Computed maximum shift of a host atom and density of states near the Fermi level of point defects in crystals that contain platinum

The following table collects the calculated maximum shift of a host atom and density of states near the Fermi level of 8 point defects in crystals that contain platinum. The calculations were carried out in CP2K at the PBE level.

```
crystal   crystal structure                                       defect  max. shift of a host atom (Å)  DOS within 0.4 eV of the Fermi level (states/eV per atom)
Pt2Si3             P6_3/mmc          Si-on-Pt antisite, cell of 40 atoms                           0.37                                                      0.290
NaPt3B               P6/mmm  Na vacancy (20-fold site), cell of 29 atoms                           0.35                                                      0.309
PtTeSe                P-3m1          Pt-on-Se antisite, cell of 24 atoms                           0.21                                                      0.350
PtTe2             CdI2 type                 Te vacancy, cell of 26 atoms                           0.10                                                      0.407
NiPtSi         half-Heusler                 Ni vacancy, cell of 23 atoms                           0.04                                                      0.447
PdPtBiSb               P3m1                 Sb vacancy, cell of 35 atoms                           0.28                                                      0.531
BaPtSb                P-6m2                 Sb vacancy, cell of 23 atoms                           0.18                                                      0.568
PtRu3            Cu3Au type          Ru-on-Pt antisite, cell of 32 atoms                           0.02                                                      1.106
```

Crystals with a larger maximum shift of a host atom tend to have a lower density of states near the Fermi level. Of the Sb vacancy in PdPtBiSb and the Te vacancy in PtTe2, it is the Sb vacancy in PdPtBiSb that has the larger maximum shift of a host atom (0.28 Å, against 0.10 Å for the Te vacancy in PtTe2). Its density of states near the Fermi level, however, is higher: 0.531 states/eV per atom against 0.407 states/eV per atom. With respect to the maximum shift of a host atom, the extremes are the Si-on-Pt antisite in Pt2Si3 at 0.37 Å and the Ru-on-Pt antisite in PtRu3 at 0.02 Å.